This data set lists the mean nearest-neighbour distance and surface energy of 15 films with (010) faces, all calculated with MACE-MPA-0 in MACE.

| crystal | crystal structure | film | mean nearest-neighbour distance (Å) | surface energy (J/m²) |
|---|---|---|---|---|
| CuRuBC(010) | Amm2 | 7.0 Å | 1.88 | 1.4 |
| HfO2(010) | P2_1/c | 7.8 Å | 2.02 | 2.4 |
| GaAlAs2(010) | Cm | 7.9 Å | 2.45 | 0.5 |
| ScTaO4(010) | P2/c | 11.3 Å | 1.94 | 0.8 |
| AlGa3Sb4(010) | Cm | 10.8 Å | 2.66 | 0.5 |
| TaNb2C3(010) | Immm | 8.9 Å | 2.17 | 1.7 |
| HfSnO4(010) | Cmmm | 13.8 Å | 2.04 | 1.0 |
| Al3Ni(010) | Pnma | 11.0 Å | 2.41 | 1.5 |
| Li2ScBiS4(010) | C2/m | 3.8 Å | 2.40 | 0.4 |
| Na3ScCl6(010) | P2_1/c | 10.8 Å | 2.55 | 0.3 |
| ZrHfO4(010) | Pc | 15.1 Å | 2.09 | 1.5 |
| Ti5C2N3(010) | Immm | 4.3 Å | 2.09 | 1.9 |
| AgW2(010) | Fmmm | 8.9 Å | 2.70 | 1.8 |
| Li4SiGeO6(010) | Cm | 4.7 Å | 1.76 | 0.6 |
| YbZrSi2(010) | Amm2 | 6.1 Å | 2.62 | 1.5 |

- In this table, the surface energy and the mean nearest-neighbour distance show no clear relation to each other.
- HfO2(010) has the highest surface energy in this set, 2.4 J/m², while Na3ScCl6(010) has the lowest, 0.3 J/m².
- If the table is split into the 3 crystals that contain scandium and the rest, the mean surface energy is 0.5 J/m² for the first group and 1.4 J/m² for the second.